## Crystals of space group P2/m compared by net spin moment per atom, degree of spin polarisation near the Fermi level and density of states near the Fermi level

Below are the net spin moment per atom, degree of spin polarisation near the Fermi level and density of states near the Fermi level of 13 crystals of space group P2/m. They come from WC calculations in FLEUR. The crystal structures were relaxed with PBE beforehand.

| crystal | net moment per atom (μB) | degree of spin polarisation (%) | DOS within 0.2 eV of the Fermi level (states/eV per atom) |
|---|---|---|---|
| HfCr2AlN4 | 0.63 | 78.9 | 0.2 |
| ZrHfCr2N4 | 0.51 | 81.8 | 0.2 |
| Ni5Pt | 0.58 | 73.6 | 1.7 |
| ZnFe6Si | 1.64 | 1.2 | 0.6 |
| FeCoNi | 1.63 | 60.2 | 0.8 |
| ZnFe6Ge | 1.71 | 7.1 | 0.7 |
| CoNiCu2 | 0.50 | 64.2 | 1.1 |
| ZnFe6Sn | 1.83 | 30.9 | 0.7 |
| Mn2CoNi | 1.52 | 8.4 | 1.5 |
| Fe2CoNi | 1.91 | 65.0 | 1.0 |
| MnFe7 | 1.99 | 45.0 | 1.0 |
| CoNi2Pt | 0.86 | 70.8 | 1.4 |
| Fe2CoPt | 1.85 | 62.8 | 1.0 |

No clear trend connects the density of states near the Fermi level with the net spin moment per atom in this set. On average, the density of states near the Fermi level is 1.2 states/eV per atom for the 6 crystals that contain nickel. For the rest, it is 0.6 states/eV per atom.